This table summarises the outward shift of the neighbours and maximum gap near the Fermi level of 10 point defects in crystals that contain aluminium. The values are not measured but were calculated with PBEsol in the unnamed plane-wave code.

```
crystal       crystal structure                                                      defect  mean outward shift of neighbours (Å)  max. gap near the Fermi level (eV)
AlIn3S6                      R3                   S vacancy (site 1 of 2), cell of 29 atoms                                -0.066                                0.70
Al2Ga2GeO8                 C2/m         O vacancy (next to 1 Al and 2 Ga), cell of 38 atoms                                -0.088                                3.25
Al4Ga3P7                    R3m                  Ga vacancy (site 2 of 3), cell of 41 atoms                                -0.204                                0.89
GaAl3As4                   Amm2                         Al-on-Ga antisite, cell of 64 atoms                                 0.001                                1.14
YAlO3                      Imma                                 Y vacancy, cell of 39 atoms                                 0.161                                4.53
AlIn5As6                     Cm                  As vacancy (site 3 of 6), cell of 35 atoms                                -0.125                                0.31
Al2GaN3                    P3m1                   N vacancy (site 5 of 6), cell of 47 atoms                                -0.037                                2.34
AlGa5As3P3                   Cm            Al-on-P antisite (site 3 of 3), cell of 36 atoms                                 0.085                                0.77
Al4GaInAs2P4                 C2                         Al-on-Ga antisite, cell of 48 atoms                                 0.002                                1.34
Al2In2BiP3                   Pm  Bi-on-In antisite (next to 1 Bi and 3 P), cell of 32 atoms                                 0.189                                0.22
```

Of the crystals listed, the Y vacancy in YAlO3 has the largest maximum gap near the Fermi level, at 4.53 eV, and the Bi-on-In antisite in Al2In2BiP3 the smallest maximum gap near the Fermi level, at 0.22 eV. Comparing the outward shift of the neighbours with the maximum gap near the Fermi level across the table reveals no consistent pattern. A mean maximum gap near the Fermi level of 0.64 eV is found for the 4 crystals that contain indium, as against 2.15 eV for the rest of the table.